Point defects in crystals that contain molybdenum: defect formation energy and outward shift of the neighbours

I ran PET-MAD-S 1.6 calculations in UPET for 17 point defects in crystals that contain molybdenum, and the table gives the resulting defect formation energy and outward shift of the neighbours.

| crystal | crystal structure | defect | defect formation energy (eV) | mean outward shift of neighbours (Å) |
|---|---|---|---|---|
| MoSi3C4 | P3m1 | Si-on-Mo antisite, cell of 32 atoms | -0.8 | -0.145 |
| TaW2MoN4 | P3m1 | Mo-on-W antisite (site 1 of 2), cell of 32 atoms | -0.3 | 0.013 |
| AlPtMo6 | Pm-3 | Al-on-Pt antisite, cell of 32 atoms | -0.1 | -0.003 |
| Nb2W2Mo | I4/mmm | W-on-Mo antisite, cell of 25 atoms | 0.2 | 0.009 |
| W2MoSi6 | C222 | W-on-Mo antisite, cell of 36 atoms | 0.5 | 0.001 |
| WMoSi2Ge2 | Cm | W-on-Mo antisite, cell of 36 atoms | 0.6 | 0.003 |
| TiNb2Mo2N5 | P3m1 | Nb vacancy (site 2 of 2), cell of 39 atoms | 0.8 | 0.078 |
| Ta2Mo2CN3 | P3m1 | Mo-on-Ta antisite (next to 6 N), cell of 32 atoms | 1.2 | -0.011 |
| TaMoCN | P-6m2 | Mo-on-Ta antisite (next to 6 N), cell of 32 atoms | 1.3 | -0.011 |
| ZrMoN2 | P-6m2 | N vacancy, cell of 35 atoms | 2.6 | 0.011 |
| Ti2NbMoN4 | P-3m1 | Mo vacancy, cell of 31 atoms | 2.6 | 0.029 |
| WMoSi4 | P2 | Mo vacancy (site 1 of 3), cell of 35 atoms | 2.8 | -0.051 |
| ScTaMo4 | F-43m | Mo vacancy, cell of 23 atoms | 3.1 | -0.084 |
| W3MoSi8 | Cmmm | W vacancy (site 2 of 2), cell of 35 atoms | 3.6 | -0.025 |
| Mo3Si | Pm-3n | Si vacancy, cell of 31 atoms | 4.0 | -0.011 |
| TaMoC2 | P-6m2 | Ta vacancy, cell of 35 atoms | 4.9 | 0.126 |
| W2Mo2Si5Ge3 | Pm | Ge-on-Mo antisite (next to 3 Ge and 7 Si), cell of 24 atoms | 5.0 | 0.067 |

At the upper end of the defect formation energy values is the Ge-on-Mo antisite in W2Mo2Si5Ge3 with 5.0 eV. At the lower end is the Si-on-Mo antisite in MoSi3C4 with -0.8 eV. The outward shift of the neighbours does not follow the defect formation energy in any recognisable pattern here. Only neutral defects are considered here, and the energies assume exchange of atoms with the pure elements.